For each of 7 crystals of space group I-4m2 that contain oxygen, the table gives the minimum optical phonon frequency, maximum zone-centre phonon frequency without LO shift and volume per atom, computed with SevenNet-l3i5 using the SevenNet code.

| crystal | min. optical phonon at Γ (cm⁻¹) | max. phonon at Γ, no LO shift (cm⁻¹) | volume per atom (Å³) |
|---|---|---|---|
| ScNbO4 | −46 | 634 | 13.668 |
| LaTaGe2O8 | 73 | 840 | 12.969 |
| TaAlSi2O8 | −93 | 1030 | 9.998 |
| HfSi2GeO8 | −114 | 1045 | 10.391 |
| YTaSi2O8 | 119 | 1036 | 11.321 |
| TiTaO4 | 98 | 519 | 12.634 |
| LaNbSi2O8 | 85 | 1004 | 12.139 |

A larger volume per atom tends to go with a lower maximum zone-centre phonon frequency without LO shift in this table. The trend is not without exceptions. The volume per atom of ScNbO4 is larger than that of TiTaO4, 13.668 Å³ compared with 12.634 Å³, but the maximum zone-centre phonon frequency without LO shift of ScNbO4 is higher: 634 cm⁻¹ against 519 cm⁻¹. Those 4 crystals that contain silicon come out at 10.962 Å³ for the mean volume per atom, and the remaining crystals at 13.090 Å³. ScNbO4 has the largest volume per atom in the table, 13.668 Å³, and TaAlSi2O8 the smallest volume per atom, 9.998 Å³. A negative entry among the phonon frequencies below should be read as an imaginary frequency. Its presence means that this form of the structure is not stable.